Calculations with PBEsol in GPAW supplied the density of states near the Fermi level and Fermi velocity for the 10 crystals that contain molybdenum listed here. Before these calculations, the structures were relaxed with a different method, PBE. The column for mean atomic mass stands apart from the others, since it is obtained from the formula alone.

```
crystal,structure,DOS within 0.2 eV of the Fermi level (states/eV per atom),mean Fermi velocity (×10⁵ m/s),mean atomic mass (u)
RuMo,R-3m,1.0,5.5,98.5
IrMo,R-3m,0.8,6.2,144.1
TiMo2,I4/mmm,0.8,4.7,79.9
TaMo,Cmmm,0.7,6.4,138.4
RuMoN2,R-3m,0.7,4.6,56.3
TiMoC,P3m1,0.6,2.0,51.9
WMo2,I4/mmm,0.6,6.9,125.2
ZrMoN2,P-6m2,0.5,2.5,53.8
WMo,Cmmm,0.5,7.5,139.9
NbMo2,I4/mmm,0.5,7.6,94.9
```

Crystals with a higher mean atomic mass tend, on the whole, to have a higher Fermi velocity as well. The trend fails for IrMo against NbMo2: IrMo leads in mean atomic mass (144.1 u against 94.9 u), but its Fermi velocity is lower (6.2 ×10⁵ m/s against 7.6 ×10⁵ m/s). Of all the entries, NbMo2 shows the highest Fermi velocity and TiMoC the lowest: 7.6 ×10⁵ m/s against 2.0 ×10⁵ m/s.